# Table of Young's modulus and lattice parameter b for crystals of space group Fmm2

Using PBE in the unnamed plane-wave code, we calculate the Young's modulus and lattice parameter b for each of 9 crystals of space group Fmm2. The table shows the values.

```
crystal      Young's modulus (GPa)   b (Å)
Al2Ga2As3P                   105.0   8.034
Ga3InAs2P2                    99.3   8.122
Si4GeSn3                      94.3   8.425
Al2Ga2SbAs3                   91.3   8.294
GaIn3As2P2                    78.5   8.440
Al2Ga2Sb3As                   77.9   8.632
GaIn3Sb2As2                   60.4   8.939
Mg6BiSbAs2                    48.2   9.363
Na3PSe2S2                     27.3  10.632
```

Al2Ga2As3P has the highest Young's modulus in the table, 105.0 GPa, and Na3PSe2S2 has the lowest Young's modulus, 27.3 GPa. As a tendency, the table pairs a larger lattice parameter b with a lower Young's modulus. Si4GeSn3 and Al2Ga2SbAs3 go against this tendency. The lattice parameter b of Si4GeSn3 is larger (8.425 Å against 8.294 Å), yet its Young's modulus is higher (94.3 GPa against 91.3 GPa).